For this exercise we computed the minimum direct gaps of 10 crystals of three elements with TASK, using VASP, and collected the results in the following table. The structures entering these calculations come from an earlier relaxation with HSE06+D3. Only the mean atomic mass stands apart here, as it is obtained from the formula and not from the calculations.

```
crystal,structure,mean atomic mass (u),minimum direct gap (eV)
ScNbF8,Amm2,28.98,5.46
AgCN,R3m,44.63,4.98
AuCN,R3m,74.33,4.70
H3C4O,P2_1/c,8.38,3.54
H6C8O,P2_1,7.88,3.40
H3SeC4,P2_1/c,16.25,3.04
TeH3C4,P2_1/c,22.33,2.66
TeH6C8,P2_1,15.32,2.51
H4C8N,P-1,8.78,1.95
Bi4As2Se3,P-3m1,135.85,1.05
```

If you compare the mean atomic mass with the minimum direct gap, you will not find a consistent pattern in this table. Averaged over the 6 crystals that contain hydrogen, the minimum direct gap comes to 2.85 eV, compared with 4.05 eV for the rest of the table. The minimum direct gap is largest for ScNbF8, at 5.46 eV, and smallest for Bi4As2Se3, at 1.05 eV.